## Density, volume per atom and formation energy of crystals of space group R3

This entry covers 11 crystals of space group R3. Their density, volume per atom and formation energy come from MACE-MPA-0 calculations run in MACE 0.3.16. The column for the mean atomic mass is taken from the formula rather than from the calculations.

| crystal | mean atomic mass (u) | density (g/cm³) | volume per atom (Å³) | formation energy (eV/atom) |
|---|---|---|---|---|
| ZnGeBi2O6 | 65.2 | 8.43 | 12.8 | −1.523 |
| Zr4Te3SO4 | 70.3 | 6.72 | 17.4 | −2.165 |
| ZnCdSi2O6 | 33.0 | 5.11 | 10.7 | −2.194 |
| MgZn4CdO6 | 41.2 | 5.25 | 13.0 | −1.689 |
| LaSc3O6 | 37.0 | 4.72 | 13.0 | −3.635 |
| Ru4Si3C | 62.6 | 8.18 | 12.7 | −0.229 |
| Cd2SiGeO6 | 42.2 | 6.21 | 11.3 | −1.852 |
| MgTiGeSnO6 | 36.0 | 4.93 | 12.1 | −2.244 |
| Al3Pd4Ge | 72.4 | 8.14 | 14.8 | −0.786 |
| LiTa2AgO6 | 57.3 | 7.98 | 11.9 | −2.499 |
| TaNbCu2O6 | 49.7 | 7.19 | 11.5 | −2.047 |

The density mostly rises along with the mean atomic mass. Zr4Te3SO4 does not fit this tendency. Its mean atomic mass is higher than that of Ru4Si3C (70.3 u against 62.6 u), yet its density is lower (6.72 g/cm³ against 8.18 g/cm³). Why is Zr4Te3SO4 less dense than Ru4Si3C when its atoms are heavier? Its volume per atom is larger, 17.4 Å³ against 12.7 Å³. Density equals mean atomic mass divided by volume per atom, so the extra room is enough to give Zr4Te3SO4 the lower value. Of all the crystals listed, ZnGeBi2O6 comes out with the highest density (8.43 g/cm³), while LaSc3O6 has the lowest (4.72 g/cm³).